The table below lists the layer spacing and effective electron mass of 7 sheets that contain lead, calculated with r2SCAN+rVV10 in VASP 6.6.1.

<table>
<tr><th>crystal</th><th>form</th><th>layer spacing (Å)</th><th>electron mass (mₑ)</th></tr>
<tr><td>PbO</td><td>4 layers</td><td>6.12</td><td>0.586</td></tr>
<tr><td>ZnPbO2</td><td>3 layers</td><td>4.39</td><td>0.373</td></tr>
<tr><td>PbBr2</td><td>2 layers</td><td>6.53</td><td>0.325</td></tr>
<tr><td>SnPb3O4</td><td>2 layers</td><td>5.07</td><td>0.493</td></tr>
<tr><td>PbBi2Te4</td><td>2 layers</td><td>14.33</td><td>0.107</td></tr>
<tr><td>SnPbTe2</td><td>2 layers</td><td>6.33</td><td>0.118</td></tr>
<tr><td>PbI2</td><td>2 layers</td><td>7.13</td><td>0.268</td></tr>
</table>

The layer spacing ranges from 4.39 Å for ZnPbO2 to 14.33 Å for PbBi2Te4. On the whole, the effective electron mass tends to be smaller where the layer spacing is larger. Compare PbO and ZnPbO2: the layer spacing is larger for PbO (6.12 Å, against 4.39 Å), but the effective electron mass is larger (0.586 mₑ, against 0.373 mₑ). Taking the 3 crystals that contain oxygen on their own, their layer spacing averages 5.19 Å, against 8.58 Å for the rest.